This table collects the calculated Poisson's ratio, mean nearest-neighbour distance, longitudinal speed of sound and shear modulus of 6 crystals that contain arsenic. All values come from PBE+D4 calculations carried out in CP2K.

```json
[
  {"crystal": "Al3AsP2", "structure": "Imm2", "Poisson's ratio": 0.27, "mean nearest-neighbour distance (Å)": 2.3756, "longitudinal speed of sound (km/s)": 7.1, "shear modulus (GPa)": 46},
  {"crystal": "Al3SbAs2", "structure": "I-4m2", "Poisson's ratio": 0.26, "mean nearest-neighbour distance (Å)": 2.5049, "longitudinal speed of sound (km/s)": 5.4, "shear modulus (GPa)": 37},
  {"crystal": "Al3BSb2As2", "structure": "Amm2", "Poisson's ratio": 0.26, "mean nearest-neighbour distance (Å)": 2.3730, "longitudinal speed of sound (km/s)": 5.3, "shear modulus (GPa)": 40},
  {"crystal": "Al3InSb2As2", "structure": "Amm2", "Poisson's ratio": 0.27, "mean nearest-neighbour distance (Å)": 2.5605, "longitudinal speed of sound (km/s)": 4.7, "shear modulus (GPa)": 31},
  {"crystal": "In3AsP2", "structure": "I-4m2", "Poisson's ratio": 0.30, "mean nearest-neighbour distance (Å)": 2.5796, "longitudinal speed of sound (km/s)": 4.5, "shear modulus (GPa)": 29},
  {"crystal": "In3AsP2", "structure": "Imm2", "Poisson's ratio": 0.30, "mean nearest-neighbour distance (Å)": 2.5725, "longitudinal speed of sound (km/s)": 4.5, "shear modulus (GPa)": 29}
]
```

The largest mean nearest-neighbour distance in the table belongs to In3AsP2 (I-4m2), at 2.5796 Å, and the smallest to Al3BSb2As2, at 2.3730 Å. Crystals with a larger mean nearest-neighbour distance tend to have a lower shear modulus. Compare Al3AsP2 with Al3BSb2As2: the mean nearest-neighbour distance is 2.3756 Å for Al3AsP2 and 2.3730 Å for Al3BSb2As2, so larger for Al3AsP2, whereas the shear modulus of Al3AsP2, 46 GPa, is higher than that of Al3BSb2As2, 40 GPa.